Values of density and volume per atom for 15 elemental crystals are given below. They were computed with SIESTA using vdW-DF-cx.

| crystal | structure | density (g/cm³) | volume per atom (Å³) |
|---|---|---|---|
| Hf | hcp | 13.62 | 21.8 |
| N | P4_2/mnm | 1.10 | 21.2 |
| Au | hcp | 18.54 | 17.6 |
| Sn | Pm-3m | 6.82 | 28.9 |
| Sb | R-3m | 6.50 | 31.1 |
| Ag | fcc | 10.58 | 16.9 |
| Se | P3_121 | 5.41 | 24.3 |
| Co | fcc | 9.30 | 10.5 |
| Si | Pm-3m | 2.84 | 16.4 |
| Ca | fcc | 1.67 | 39.9 |
| Mg | hcp | 1.76 | 22.9 |
| Bi | Pm-3m | 10.24 | 33.9 |
| Li | R-3m | 0.55 | 20.9 |
| Te | P3_121 | 6.40 | 33.1 |
| Zn | hcp | 8.02 | 13.5 |

Density and volume per atom show no clear relation in this table. Dividing the mean atomic mass (in u) by the volume per atom (in Å³) and multiplying by 1.6605 yields the density in g/cm³. Of all entries, Au has the highest density, at 18.54 g/cm³, and Li the lowest, at 0.55 g/cm³.